Calculations with PET-OMAD-S in UPET were carried out for 10 crystals that contain copper. The table gives the resulting elastic constant C44 and Grüneisen parameter.

\begin{tabular}{lrr}
\hline
crystal & C44 (GPa) & Grüneisen parameter at 300 K \\
\hline
TaCu2Ir (P4/mmm) & 89.4 & 4.002 \\
Cu3Pt (Cu3Au type) & 91.4 & 2.360 \\
LiCu2Ge (Heusler) & 83.0 & 2.317 \\
NiCu2Hg (P4/mmm) & 65.9 & 2.315 \\
ScGaCu2 (Heusler) & 56.6 & 2.139 \\
HfZnCu2 (Heusler) & 56.6 & 2.037 \\
NiCuSn (I4/mmm) & 62.4 & 1.980 \\
Al2CuAg (R3m) & 10.0 & 1.927 \\
Li2CuSn (F-43m) & 52.1 & 1.554 \\
SrCuO2 (P4/mmm) & 48.7 & 1.451 \\
\hline
\end{tabular}

In general, the elastic constant C44 is higher where the Grüneisen parameter is larger, with some exceptions. One departure from the trend concerns ScGaCu2 and NiCuSn. With a Grüneisen parameter of 2.139, ScGaCu2 lies above NiCuSn at 1.980, but its elastic constant C44, 56.6 GPa, is lower than that of NiCuSn, 62.4 GPa.